Using GPAW 26.7.0 with PBEsol, we calculated the band gap and mean nearest-neighbour distance for 15 single layers. The table shows what came out.

```
crystal        band gap (eV)  mean nearest-neighbour distance (Å)
GaAs                     0.0                                2.352
VWSe4                    0.0                                2.489
SbTe2                    0.0                                2.966
ZrTi3P2Te4               0.0                                2.595
ZrHf3Te2Se4S2            0.0                                2.621
TiW3Te6S2                0.0                                2.544
TaNbSe2S2                0.0                                2.494
VAlS4                    0.0                                2.343
Sn4Te3Se2S3              0.0                                2.694
CdBi2Se4                 0.7                                2.823
B8TeSe3C4                0.8                                1.751
Bi4Sb2Te2S7              0.9                                2.740
In6Te5S                  1.6                                2.715
ZrHfN2Cl2                2.1                                2.316
MgGe2SnO4                2.3                                2.030
```

In this table the mean nearest-neighbour distance and the band gap are not related in any clear way. Sn4Te3Se2S3 (2.694 Å) and In6Te5S (2.715 Å) match closely in mean nearest-neighbour distance. In band gap they are clearly apart, with 0.0 eV and 1.6 eV. The largest mean nearest-neighbour distance belongs to SbTe2 (2.966 Å). The smallest mean nearest-neighbour distance belongs to B8TeSe3C4 (1.751 Å).